CP2K calculations at the PBE level were carried out for 10 crystals of space group P4/mmm that contain oxygen, and the resulting formation energy, mean nearest-neighbour distance and density are tabulated below.

| crystal | formation energy (eV/atom) | mean nearest-neighbour distance (Å) | density (g/cm³) |
|---|---|---|---|
| HfTaPb2O6 | −2.3103 | 2.200 | 10.444 |
| Ba3TaSn2O9 | −2.3934 | 2.240 | 7.072 |
| CaOsSeO2 | −1.1386 | 2.262 | 6.765 |
| BaSr2Sn3O9 | −2.0360 | 2.248 | 6.216 |
| Sr2TiBiO6 | −2.3410 | 2.181 | 5.951 |
| Ba3ZrTi2O9 | −3.1444 | 2.194 | 5.895 |
| BaZrAl2O6 | −2.8487 | 2.020 | 5.796 |
| SrZrAl2O6 | −2.9245 | 1.999 | 5.286 |
| CaZrAl2O6 | −2.9249 | 1.987 | 4.660 |
| MgZrAl2O6 | −2.6694 | 1.970 | 4.511 |

Among the crystals listed, HfTaPb2O6 has the highest density, at 10.444 g/cm³, and MgZrAl2O6 the lowest, at 4.511 g/cm³. Crystals with a larger mean nearest-neighbour distance tend to have a higher density as well. Against this trend, the density of CaOsSeO2 (6.765 g/cm³) is lower than that of HfTaPb2O6 (10.444 g/cm³), even though the mean nearest-neighbour distance of CaOsSeO2 (2.262 Å) is larger than that of HfTaPb2O6 (2.200 Å). When one element is replaced by its heavier group homologues, as in MgZrAl2O6 4.511 g/cm³, CaZrAl2O6 4.660 g/cm³, SrZrAl2O6 5.286 g/cm³, BaZrAl2O6 5.796 g/cm³, the density is found to increase at each step.